# Calculated maximum shift of a host atom and outward shift of the neighbours for silicon vacancies

For 15 silicon vacancies I calculated the maximum shift of a host atom and outward shift of the neighbours with PET-OMAD-S, using UPET 0.3.1, and collected the results below.

| crystal | crystal structure | defect | max. shift of a host atom (Å) | mean outward shift of neighbours (Å) |
|---|---|---|---|---|
| Pt2Si | P31m | Si vacancy (site 2 of 2), cell of 26 atoms | 0.2 | -0.054 |
| Si7Ge3 | R3m | Si vacancy (site 2 of 7), cell of 29 atoms | 1.2 | -0.479 |
| Si2Ge5Sn | P3m1 | Si vacancy (next to 1 Ge and 3 Sn), cell of 31 atoms | 0.4 | -0.395 |
| NbSiC2 | P6_3mc | Si vacancy, cell of 31 atoms | 0.2 | 0.216 |
| Si5Sn | P2_1/m | Si vacancy (site 1 of 5), cell of 23 atoms | 0.8 | -0.462 |
| Si3Ge3C | Cm | Si vacancy (site 6 of 6), cell of 27 atoms | 0.7 | -0.364 |
| SiC | P6_3mc | Si vacancy (site 1 of 3), cell of 47 atoms | 0.3 | 0.202 |
| Si2Ge3Sn | I-4m2 | Si vacancy, cell of 29 atoms | 0.6 | -0.427 |
| TiTaSi4 | F222 | Si vacancy (10-fold site), cell of 35 atoms | 0.1 | -0.016 |
| Si2Pb | P3m1 | Si vacancy (site 1 of 8), cell of 35 atoms | 1.1 | -0.357 |
| Ru4SiGe3 | R3 | Si vacancy, cell of 31 atoms | 0.1 | 0.037 |
| PdPtSiGe | Pm | Si vacancy (next to 2 Pd and 4 Pt), cell of 31 atoms | 0.2 | 0.057 |
| W4Si7Ge | Amm2 | Si vacancy (site 4 of 5), cell of 23 atoms | 0.2 | -0.026 |
| Si2Te | – | Si vacancy (next to 4 Si), sheet, cell of 23 atoms | 1.2 | -0.423 |
| Si2GeC | P3m1 | Si vacancy (next to 4 Ge), cell of 31 atoms | 0.5 | -0.396 |

Outward shift of the neighbours and maximum shift of a host atom tend to move in opposite directions here. The crystals with a larger outward shift of the neighbours mostly show a smaller maximum shift of a host atom. The Si vacancy in NbSiC2 and the Si vacancy in TiTaSi4 go against this. The Si vacancy in NbSiC2 has the larger outward shift of the neighbours of the two (0.216 Å against -0.016 Å), yet its maximum shift of a host atom is larger: 0.2 Å against 0.1 Å. The largest outward shift of the neighbours belongs to the Si vacancy in NbSiC2 (0.216 Å), the smallest to the Si vacancy in Si7Ge3 (-0.479 Å). For the 3 crystals that contain tin, the outward shift of the neighbours averages -0.428 Å. The others average -0.134 Å. With outward shift of the neighbours values of -0.427 Å and -0.423 Å, the Si vacancy in Si2Ge3Sn and the Si vacancy in Si2Te are almost level. Their maximum shift of a host atom is not, at 0.6 Å for the Si vacancy in Si2Ge3Sn and 1.2 Å for the Si vacancy in Si2Te.